Results for point defects in crystals that contain boron: change in volume per atom, distance to the site's neighbours, substitution energy and maximum gap near the Fermi level

Runs with PBE in VASP give the change in volume per atom, distance to the site's neighbours, substitution energy and maximum gap near the Fermi level of 10 point defects in crystals that contain boron shown below.

```
crystal  crystal structure                                                              defect  change in volume (%)  mean distance to neighbours (Å)  substitution energy (eV)  max. gap near the Fermi level (eV)
AlBO3                 R-3c                                          Hg-doped, cell of 40 atoms                 5.795                             2.24                      9.20                                 4.2
B6As                  R-3m                                          Si-doped, cell of 28 atoms                 3.901                             2.05                      2.19                                 2.0
AlBN2                 P3m1                                          Pb-doped, cell of 36 atoms                 4.530                             2.14                      8.83                                 2.0
B6P                   R-3m                                          Si-doped, cell of 28 atoms                 4.159                             2.01                      3.73                                 1.9
Na3BN2              P2_1/c                                          Hg-doped, cell of 24 atoms                 9.572                             2.00                      5.62                                 1.0
B6PN5                   Cm                                           S-doped, cell of 36 atoms                 3.775                             1.87                      5.59                                 0.8
GaBP2                  R3m  Zn-doped, +1% biaxial strain in the (0001) plane, cell of 28 atoms                 0.443                             2.29                      0.55                                 0.6
B3AsN2                  Cm                                          Be-doped, cell of 36 atoms                 0.136                             1.62                      0.55                                 0.6
B4P3N                P-43m                                           O-doped, cell of 32 atoms                −2.137                             1.89                     −0.06                                 0.4
B2PN                    Cm                                           C-doped, cell of 24 atoms                −0.124                             1.66                      1.08                                 0.2
```

A higher substitution energy mostly goes with a larger change in volume per atom. Not every pair follows the rule. The substitution energy of C-doped B2PN is higher than that of Zn-doped GaBP2, 1.08 eV against 0.55 eV, yet its change in volume per atom, −0.124 %, is smaller than that of Zn-doped GaBP2, 0.443 %.

These are neutral defects. Their energies count atoms as exchanged with the pure elements.